**Calculated minimum direct gap, density and volume per atom of crystals of space group I-42m**

The table below gives the minimum direct gap, density and volume per atom of 12 crystals of space group I-42m, calculated with LDA in CP2K 2026.2. Mean atomic masses are taken from the formulae and do not come from the calculations.

```
crystal	mean atomic mass (u)	minimum direct gap (eV)	density (g/cm³)	volume per atom (Å³)
GaAl3N4	25.84	3.38	4.1	10.42
K3VO4	29.03	3.73	2.6	18.77
Al2GaInN4	36.82	2.09	5.3	11.56
LaYSc2O6	41.37	3.14	5.6	12.20
Mg2ZnCdS4	44.33	2.11	3.4	21.88
KLaSn2O6	51.14	1.78	6.6	12.78
GaAl3As4	56.29	1.50	4.2	22.30
Cs3VO4	64.21	3.35	4.5	23.86
Mg2GaAgSe4	67.76	1.14	4.5	24.81
Al3GaSb4	79.71	1.04	4.7	28.24
MgCd2HgSe4	95.70	0.47	5.8	27.27
CdAg2SiTe4	108.33	0.23	6.0	30.12
```

Where the volume per atom is larger, the mean atomic mass is generally higher too. One departure from the tendency involves K3VO4 and LaYSc2O6. Although K3VO4 has the larger volume per atom of the two, at 18.77 Å³ against 12.20 Å³, its mean atomic mass of 29.03 u is lower than the 41.37 u of LaYSc2O6. Of the crystals listed, CdAg2SiTe4 has the largest volume per atom (30.12 Å³) and GaAl3N4 the smallest volume per atom (10.42 Å³). Taking the 3 crystals that contain cadmium separately gives a mean volume per atom of 26.42 Å³, while the remaining crystals average 18.33 Å³.